### Distance to the site's neighbours and change in volume per atom of point defects in crystals that contain selenium

Calculations with PET-OMat-S+D3(BJ) in UPET supplied the distance to the site's neighbours and change in volume per atom shown for the 8 point defects in crystals that contain selenium in this table.

```
crystal	crystal structure	defect	mean distance to neighbours (Å)	change in volume (%)
MoSe2	P6_3/mmc	Fe-doped, −2% biaxial strain in the (0001) plane, cell of 24 atoms	2.440	-0.61
Ga2TeSe	R3m	Cl-doped, −1.2% biaxial strain in the (0001) plane, cell of 28 atoms	2.634	0.65
W4SeS7	Cm	P-doped, cell of 24 atoms	2.447	-0.37
Ga3InTe2Se2	P3m1	P-doped, cell of 32 atoms	2.395	-1.36
Sb2SeSI2	Pmn2_1	Pb-doped, cell of 24 atoms	3.045	0.49
Al4SeS3	P3m1	Pb-doped, cell of 32 atoms	2.923	0.09
WMoSe2S2	P3m1	Cl-doped, +1.5% biaxial strain in the (0001) plane, cell of 24 atoms	2.494	0.22
W2TeSe3	Pmn2_1	16.7% I	2.796	3.32
```

The distance to the site's neighbours ranges from 2.395 Å for P-doped Ga3InTe2Se2 to 3.045 Å for Pb-doped Sb2SeSI2. The change in volume per atom and the distance to the site's neighbours move largely in step, and a larger distance to the site's neighbours is found mostly among the crystals whose change in volume per atom is larger. Compare Cl-doped Ga2TeSe with Pb-doped Al4SeS3. The former has the larger change in volume per atom, 0.65 % against 0.09 %, but its distance to the site's neighbours is smaller, 2.634 Å against 2.923 Å.